### Computed values for crystals that contain tellurium: formation energy, volume per atom and density of states near the Fermi level

Below, the formation energy, volume per atom and density of states near the Fermi level of 15 crystals that contain tellurium are shown. These values were obtained from PBE+D3(BJ) calculations in VASP.

```
crystal             formation energy (eV/atom)  volume per atom (Å³)  DOS within 0.2 eV of the Fermi level (states/eV per atom)
ZrTaTeS3 (P3m1)                         −1.099                  21.2                                                      0.812
Sc4Te3 (R-3m)                           −0.923                  24.9                                                      0.766
ScNbPTe2 (R3m)                          −0.906                  22.3                                                      0.686
ZrHfTiTe6 (P3m1)                        −0.793                  27.3                                                      0.380
ZrSnTe2Se2 (Pm)                         −0.632                  28.6                                                      0.288
TaWTe2S2 (P-6m2)                        −0.612                  21.1                                                      0.611
Nb3Te4Se2 (P3m1)                        −0.548                  23.7                                                      0.681
AlInTeSe2 (Cm)                          −0.478                  25.5                                                      0.137
NbBiTe2Se2 (P-6m2)                      −0.347                  25.0                                                      0.677
NbSnTe2Se2 (P3m1)                       −0.319                  25.5                                                      0.756
In2Te2S (R-3m)                          −0.301                  27.3                                                      0.367
AlInTe3 (Cm)                            −0.266                  29.0                                                      0.280
In3SbTe6 (R3m)                          −0.216                  30.4                                                      0.281
InTlTe3 (R3m)                           −0.134                  30.5                                                      0.523
VBiTe4 (P-6m2)                          −0.070                  27.0                                                      0.580
```

Crystals with a larger volume per atom mostly have a higher formation energy as well. This is a tendency, not a strict rule. Against this tendency, the formation energy of ZrHfTiTe6 (−0.793 eV/atom) is lower than that of NbBiTe2Se2 (−0.347 eV/atom), although ZrHfTiTe6 has a larger volume per atom (27.3 Å³ against 25.0 Å³).

Of all entries, the formation energy of VBiTe4 is highest (−0.070 eV/atom). That of ZrTaTeS3 is lowest (−1.099 eV/atom). Of these crystals, 3 contain zirconium. Their mean formation energy is −0.841 eV/atom. For the others, it is −0.427 eV/atom.